## Calculated bulk modulus and basal-plane thermal expansion coefficient at 300 K for crystals of space group P3m1

This table gives computed bulk modulus and basal-plane thermal expansion coefficient at 300 K for 9 crystals of space group P3m1. The calculations used PBEsol as implemented in VASP 6.6.1.

| crystal | bulk modulus (GPa) | basal-plane thermal expansion coefficient at 300 K (×10⁻⁶/K) |
|---|---|---|
| Al2InN3 | 173.13 | 3.85 |
| ZrSiC2 | 164.74 | 6.21 |
| AlIn2N3 | 151.64 | 4.23 |
| In2PN | 86.23 | 6.07 |
| AlGa2P3 | 85.39 | 4.01 |
| AlIn3P4 | 70.92 | 3.81 |
| Ga2BSb3 | 62.21 | 7.11 |
| MgHgS2 | 58.60 | 3.09 |
| CaAlSiH | 56.43 | 7.44 |

Knowing the bulk modulus of a crystal here does not indicate its basal-plane thermal expansion coefficient at 300 K in any clear way. We separate the 3 crystals that contain nitrogen from the rest. Their mean bulk modulus is 137.00 GPa, against 83.05 GPa for the others.